# Calculated density of states near the Fermi level, density and band gap of crystals of space group P-6m2 that contain bromine

Calculated values of density of states near the Fermi level, density and band gap for 6 crystals of space group P-6m2 that contain bromine are collected in the table. All calculations used PBE and were run in VASP.

| crystal | DOS within 0.2 eV of the Fermi level (states/eV per atom) | density (g/cm³) | band gap (eV) |
|---|---|---|---|
| Rb4CuAsBr3 | 0.3 | 3.0 | 0.0 |
| WMoBr2N2 | 0.8 | 8.5 | 0.0 |
| Ti2BrN | 0.6 | 5.7 | 0.0 |
| Ti2PBr | 0.6 | 5.0 | 0.0 |
| ScV2BrN2 | 0.8 | 5.3 | 0.0 |
| Rb4CuBiBr3 | 0.3 | 3.2 | 0.0 |

The lowest density, 3.0 g/cm³, belongs to Rb4CuAsBr3, and the highest, 8.5 g/cm³, to WMoBr2N2. Crystals with a higher density of states near the Fermi level tend to have a higher density as well. ScV2BrN2 is an exception: its density of states near the Fermi level is higher than that of Ti2BrN (0.8 states/eV per atom against 0.6 states/eV per atom), yet its density is lower (5.3 g/cm³ against 5.7 g/cm³). Splitting the table into the 3 crystals that contain nitrogen and the rest gives a mean density of 6.5 g/cm³ for the first group and 3.7 g/cm³ for the second.